Calculated with PBE in VASP: formation energy and band gap of 10 crystals that contain cadmium. The formula alone gives the mean atomic mass. It is not an output of the calculations.

```
crystal,formation energy (eV/atom),band gap (eV),mean atomic mass (u)
Mg2Cd3O5 (R3m),-1.6070,0.17,46.6
MgZn6CdO8 (Pm),-1.5227,0.69,41.1
GaInCdO4 (R3m),-1.4913,0.59,51.6
Cd2ClOF (Cmme),-1.3442,0.94,59.1
Nb2CdSe6 (P4_2/mnm),-0.4785,0.00,85.8
Zn4CdHg3Se8 (R3m),-0.4765,0.00,100.5
Cd2SnS3 (I4/mmm),-0.4517,0.00,73.3
CdHgSeS (P222_1),-0.3863,0.00,106.0
Cd3BiP (Cmme),0.1088,0.00,115.4
CdAs (rock salt),0.1218,0.00,93.7
```

Mostly, the formation energy is higher in crystals whose mean atomic mass is higher. CdHgSeS and CdAs go against this. CdHgSeS has the higher mean atomic mass (106.0 u against 93.7 u), yet its formation energy is lower: −0.3863 eV/atom against 0.1218 eV/atom. Split the table into the 4 crystals that contain oxygen and the rest. The mean formation energy is −1.4913 eV/atom in the first group and −0.2604 eV/atom in the second. The formation energy ranges from −1.6070 eV/atom for Mg2Cd3O5 to 0.1218 eV/atom for CdAs. Compared with measurement, PBE usually gives smaller band gaps.